For 10 point defects in crystals that contain silicon, the outward shift of the neighbours, maximum shift of a host atom and defect formation energy listed in the table are results of calculations carried out with UPET at the PET-MAD-S 1.6 level.

\begin{tabular}{lrrrrr}
\hline
crystal & crystal structure & defect & mean outward shift of neighbours (Å) & max. shift of a host atom (Å) & defect formation energy (eV) \\
\hline
ZrTi3Si8 & Amm2 & Zr-on-Ti antisite (site 1 of 2), cell of 36 atoms & 0.051 & 0.080 & -0.2 \\
ZrTi3Si4 & Pm & Zr-on-Ti antisite (site 2 of 3), cell of 32 atoms & 0.052 & 0.072 & -0.1 \\
PtRuSiGe & P2\_1 & Ru vacancy, cell of 31 atoms & -0.068 & 0.481 & 1.2 \\
Mg2Pd3Si & R-3m & Pd-on-Si antisite, cell of 24 atoms & 0.158 & 0.202 & 1.3 \\
TiWSi4 & F222 & Si vacancy (next to 9 Si, 3 Ti and 2 W), cell of 35 atoms & -0.036 & 0.130 & 1.3 \\
Si4GeC3 & P-43m & Ge vacancy, cell of 31 atoms & -0.166 & 0.166 & 1.5 \\
Pt3IrSi4 & Pm & Si vacancy (site 4 of 4), cell of 31 atoms & 0.008 & 0.201 & 1.6 \\
Si & Ia-3 & Si vacancy, cell of 31 atoms & -0.385 & 1.122 & 2.3 \\
SiC & wurtzite & C-on-Si antisite, cell of 36 atoms & -0.197 & 0.197 & 3.1 \\
Si7Ge & R3m & Si vacancy (site 3 of 7), cell of 31 atoms & -0.184 & 0.214 & 3.2 \\
\hline
\end{tabular}

- Taken together, the entries show the outward shift of the neighbours falling as the defect formation energy grows in most cases, so that a higher defect formation energy mostly goes with a smaller outward shift of the neighbours.
- One departure from the trend concerns the Pd-on-Si antisite in Mg2Pd3Si and the Zr-on-Ti antisite in ZrTi3Si8. Although the defect formation energy of the Pd-on-Si antisite in Mg2Pd3Si is higher, at 1.3 eV compared with −0.2 eV, its outward shift of the neighbours is larger, 0.158 Å against 0.051 Å.
- A further exception is found in the Si vacancy in Pt3IrSi4 and the Ru vacancy in PtRuSiGe: the Si vacancy in Pt3IrSi4 has the higher defect formation energy (1.6 eV against 1.2 eV), yet its outward shift of the neighbours of 0.008 Å is larger than the −0.068 Å of the Ru vacancy in PtRuSiGe.
- The Si vacancy in Si has the smallest outward shift of the neighbours in the table, −0.385 Å, whereas that of the Pd-on-Si antisite in Mg2Pd3Si, 0.158 Å, is the largest.

Throughout, the defects are taken to be neutral, and their energies are referred to the pure elements with which atoms are exchanged.